For 9 crystals of space group R-3m that contain indium, the formation energy and elastic constant C33 were calculated with MACE-MPA-0 using MACE 0.3.16, and the results are collected in the following table.

| crystal | formation energy (eV/atom) | C33 (GPa) |
|---|---|---|
| Sc4InN5 | -1.499 | 337 |
| InAuO2 | -1.113 | 250 |
| LiInS2 | -0.888 | 83 |
| LiInAg6O4 | -0.409 | 54 |
| In2TeS | -0.330 | 43 |
| InAgAuPd | -0.228 | 178 |
| AlIn3N4 | -0.033 | 369 |
| Al5In2 | 0.138 | 81 |
| In2Fe3Mo3 | 0.300 | 211 |

The two ends of the range in formation energy are marked by In2Fe3Mo3, with 0.300 eV/atom, and by Sc4InN5, with -1.499 eV/atom. Here the elastic constant C33 varies without any evident dependence on the formation energy.